Calculated Poisson's ratio, longitudinal speed of sound and volume per atom for crystals of space group C222

Calculated quantities: Poisson's ratio, longitudinal speed of sound and volume per atom. Set: 14 crystals of space group C222. Method: PET-OMAD-S. Program: UPET 0.3.1.

| crystal | Poisson's ratio | longitudinal speed of sound (km/s) | volume per atom (Å³) |
|---|---|---|---|
| ZrTiV2Si8 | 0.21 | 7.9 | 13.8 |
| TiTa2Si6 | 0.21 | 6.5 | 14.2 |
| HfNb2Si6 | 0.21 | 6.7 | 14.8 |
| Ti2TaSi6 | 0.22 | 7.1 | 14.0 |
| HfW2Si6 | 0.23 | 6.1 | 14.0 |
| YNb2V4Sn6 | 0.24 | 5.3 | 19.0 |
| Nb8CN5 | 0.28 | 7.3 | 11.8 |
| AlGa2In3As6 | 0.29 | 4.3 | 25.4 |
| W2MoSn6 | 0.29 | 4.5 | 19.1 |
| Zn6Te4SeS | 0.30 | 4.0 | 25.5 |
| AlGa2In2N5 | 0.30 | 6.5 | 12.7 |
| Mg3Cu2Ag3 | 0.34 | 4.2 | 15.9 |
| Mg3Ag5 | 0.34 | 4.0 | 17.3 |
| PdPtSn8 | 0.35 | 3.2 | 23.4 |

In general, where the longitudinal speed of sound is higher, the volume per atom is smaller. HfNb2Si6 and HfW2Si6 deviate from this tendency. HfNb2Si6 has the higher longitudinal speed of sound of the two (6.7 km/s against 6.1 km/s), yet its volume per atom is larger than that of HfW2Si6 (14.8 Å³ against 14.0 Å³).